Values of volume per atom, maximum zone-centre phonon frequency without LO shift and minimum optical phonon frequency for 11 crystals of two elements. They were calculated in VASP 6.6.1 with AM05.

| crystal | structure | volume per atom (Å³) | max. phonon at Γ, no LO shift (cm⁻¹) | min. optical phonon at Γ (cm⁻¹) |
|---|---|---|---|---|
| LuBr2 | fluorite | 26.34 | 157.8 | 108 |
| InP | wurtzite | 25.50 | 324.4 | 54 |
| Si5Ge3 | Cmm2 | 21.13 | 481.4 | 87 |
| ScTa | P4/mmm | 19.46 | 139.7 | 36 |
| Ag2O | Pn-3m | 17.50 | 554.1 | 46 |
| AuPd | P4/mmm | 15.62 | 195.9 | 130 |
| Al2Ru | Fddd | 13.68 | 474.7 | 135 |
| Al3Co | Cu3Au type | 13.30 | 414.1 | 158 |
| Cu2O | Pn-3m | 12.67 | 646.9 | 68 |
| Zn2C | antifluorite | 11.26 | 267.1 | 208 |
| CoSi | P2_13 | 10.48 | 446.6 | 212 |

There is a tendency here. Crystals with a higher minimum optical phonon frequency usually have a smaller volume per atom. LuBr2 goes against this: its minimum optical phonon frequency is higher than that of Ag2O (108 cm⁻¹ against 46 cm⁻¹), yet its volume per atom is larger (26.34 Å³ against 17.50 Å³). LuBr2 has the largest volume per atom in the table, 26.34 Å³. CoSi has the smallest volume per atom, 10.48 Å³.